This table records the formation energy, density, density of states near the Fermi level and Fermi velocity calculated for 8 crystals that contain silicon. CP2K 2026.2 was used with PBEsol throughout.

```
crystal            formation energy (eV/atom)  density (g/cm³)  DOS within 0.2 eV of the Fermi level (states/eV per atom)  mean Fermi velocity (×10⁵ m/s)
Si2Sn (P6/mmm)                         0.4241             4.76                                                       0.56                          10.807
Si2GeC (R3m)                           0.3830             3.90                                                       0.23                           8.351
HfSi2 (P6/mmm)                        -0.2587             8.07                                                       0.52                           7.543
NiMoSi2 (P4/mmm)                      -0.3425             7.00                                                       0.37                           5.094
ZrTiSiGe (Pmmm)                       -0.5619             5.94                                                       0.52                           4.236
TaSiC2 (R3m)                           0.0570             7.94                                                       0.36                           3.931
TaVSiC (R3m)                          -0.4711             8.94                                                       0.86                           3.606
Ni2ReSi (Heusler)                      0.0758            11.63                                                       1.16                           2.603
```

- Where the density was higher, the Fermi velocity was usually lower.
- One counterexample was HfSi2, whose density of 8.07 g/cm³ was higher than that of ZrTiSiGe, at 5.94 g/cm³. Its Fermi velocity, 7.543 ×10⁵ m/s, was nevertheless higher than the 4.236 ×10⁵ m/s found for ZrTiSiGe.
- A pair with nearly equal density was HfSi2, at 8.07 g/cm³, and TaSiC2, at 7.94 g/cm³. The Fermi velocity was 7.543 ×10⁵ m/s for the first and 3.931 ×10⁵ m/s for the second.